The following table collects calculated change in volume per atom, distance to the site's neighbours and substitution energy for 11 silver-doped crystals. We obtain them with PBEsol in the unnamed plane-wave code.

\begin{tabular}{lrrrrr}
\hline
crystal & crystal structure & defect & change in volume (\%) & mean distance to neighbours (Å) & substitution energy (eV) \\
\hline
BaTiO3 & Amm2 & Ag-doped, cell of 40 atoms & 0.774 & 2.0861 & 10.7 \\
CoPtO2 & R-3m & Ag-doped, cell of 28 atoms & 0.955 & 2.0900 & 0.8 \\
MnNiHO3 & Cmc2\_1 & Ag-doped, cell of 24 atoms & 2.111 & 2.1557 & 3.9 \\
RuO2 & P4\_2/mnm & Ag-doped, cell of 24 atoms & 2.486 & 2.1566 & 2.5 \\
CaCu2O3 & Pmmn & Ag-doped, cell of 48 atoms & 0.918 & 2.1965 & 0.9 \\
BeSe & zinc blende & Ag-doped, cell of 54 atoms & 1.645 & 2.4819 & 2.7 \\
CoNi3Si8 & Cmmm & Ag-doped, cell of 24 atoms & 4.541 & 2.4906 & 3.5 \\
FeCoNiPt & Pmmm & Ag-doped, cell of 32 atoms & 1.672 & 2.6525 & 0.9 \\
AlCuPt2 & P4/mmm & Ag-doped, cell of 32 atoms & 1.280 & 2.7442 & 0.8 \\
Mg4Pd3 & R-3 & Ag-doped, cell of 28 atoms & 0.968 & 2.9749 & 0.9 \\
SrGa2Te4 & Cccm & Ag-doped, cell of 28 atoms & -2.285 & 3.5765 & 4.4 \\
\hline
\end{tabular}

The data give no clear link between the change in volume per atom and the substitution energy. Neutral defects are considered throughout, and the energies use the pure elements as the reservoir for exchanged atoms.